Table of work function and density of states near the Fermi level: films with (110) faces

The table lists work function and density of states near the Fermi level for 9 films with (110) faces. All values were calculated with LDA in GPAW. Structures come from an earlier relaxation with PBEsol.

```
crystal       crystal structure                     film  work function (eV)  DOS within 0.2 eV of the Fermi level (states/eV per atom)
PtIr4(110)                 I4/m                    4.3 Å                 5.5                                                        1.7
Fe(110)                     bcc                    3.9 Å                 5.2                                                        1.4
Rh(110)                     fcc                    5.3 Å                 5.1                                                        2.3
Ta(110)                     bcc                   18.6 Å                 5.0                                                        1.3
CoGe(110)                  C2/m                   10.6 Å                 4.9                                                        0.8
TaNbMo2(110)            Heusler                    4.5 Å                 4.7                                                        1.4
TaAl(110)                     –  12 Å, Al at the surface                 4.4                                                        0.6
NbC(110)            zinc blende                    5.1 Å                 4.3                                                        0.6
Li2TlCd(110)              F-43m                    7.1 Å                 4.1                                                        0.4
```

As a rule, where the work function is larger, the density of states near the Fermi level is higher too. Ta(110) and TaNbMo2(110) go against this. Ta(110) has the larger work function (5.0 eV against 4.7 eV), yet its density of states near the Fermi level is lower: 1.3 states/eV per atom against 1.4 states/eV per atom. The density of states near the Fermi level ranges from 0.4 states/eV per atom for Li2TlCd(110) to 2.3 states/eV per atom for Rh(110).